Volume per atom, band gap and density of crystals of space group P4mm that contain oxygen

Calculations with r2SCAN in VASP 6.6.1 were carried out for 10 crystals of space group P4mm that contain oxygen, and the resulting volume per atom, band gap and density are collected in the table. Unlike the other columns, the mean atomic mass is taken from the formula rather than from the calculations.

| crystal | volume per atom (Å³) | band gap (eV) | density (g/cm³) | mean atomic mass (u) |
|---|---|---|---|---|
| WMoP2O10 | 11.468 | 0.000 | 5.189 | 36 |
| LiTiO3 | 11.553 | 0.000 | 2.955 | 21 |
| BaCaTi2O6 | 12.190 | 2.230 | 5.028 | 37 |
| LiNbO3 | 12.530 | 2.382 | 3.918 | 30 |
| Sr2HfTiO6 | 12.991 | 3.030 | 6.360 | 50 |
| MgHfO3 | 13.528 | 2.615 | 6.157 | 50 |
| NaHf2BiO6 | 13.867 | 3.313 | 8.202 | 68 |
| W3MoO12 | 14.040 | 0.474 | 6.205 | 52 |
| InAg2SbO5 | 14.407 | 0.000 | 6.817 | 59 |
| BaSnO2 | 18.606 | 1.133 | 6.427 | 72 |

Of all entries, BaSnO2 has the largest volume per atom, at 18.606 Å³, while WMoP2O10 has the smallest volume per atom, at 11.468 Å³. A higher mean atomic mass mostly goes together with a larger volume per atom in this table.

An exception is found for WMoP2O10 and LiTiO3: WMoP2O10 has the higher mean atomic mass of the two (36 u against 21 u), yet its volume per atom is smaller (11.468 Å³ against 11.553 Å³). Of the crystals listed, 3 contain titanium. Their mean volume per atom is 12.245 Å³, against 14.064 Å³ for the remainder. It cannot be concluded from such calculations that every one of these crystals can be synthesised. Some are known only as hypothetical structures.